# Volume per atom and band gap calculated for crystals of three elements

For 9 crystals of three elements we have calculated the volume per atom and band gap with PBE, using VASP, and the results are collected in the following table. One column stands apart: the mean atomic mass is fixed by the formula and is not a result of the calculations. With PBE, calculated band gaps tend to come out smaller than the measured values.

```
crystal   structure  volume per atom (Å³)  band gap (eV)  mean atomic mass (u)
Ta2Nb2W        Fmm2                  17.7            0.0                 146.3
BaZnSe2        P3m1                  34.9            0.5                  90.2
CoW2B2         Immm                  10.3            0.0                  89.6
CoCu5Ag2       P3m1                  13.5            0.0                  74.1
CoCu2Ag        P2/m                  13.3            0.0                  73.5
Al3AsP2          Cc                  21.7            1.5                  36.3
ScGaO3         Pnma                  10.4            4.0                  32.5
Li6NiCl8      Fm-3m                  18.0            1.3                  25.6
Li8CoO6      P6_3cm                   9.6            0.6                  14.0
```

As a broad tendency, the crystals with the larger band gap are those with the lower mean atomic mass, but the tendency admits exceptions. One departure from the rule is found in BaZnSe2, whose band gap of 0.5 eV is larger than the 0.0 eV of CoCu2Ag, while its mean atomic mass of 90.2 u is higher than the 73.5 u of CoCu2Ag.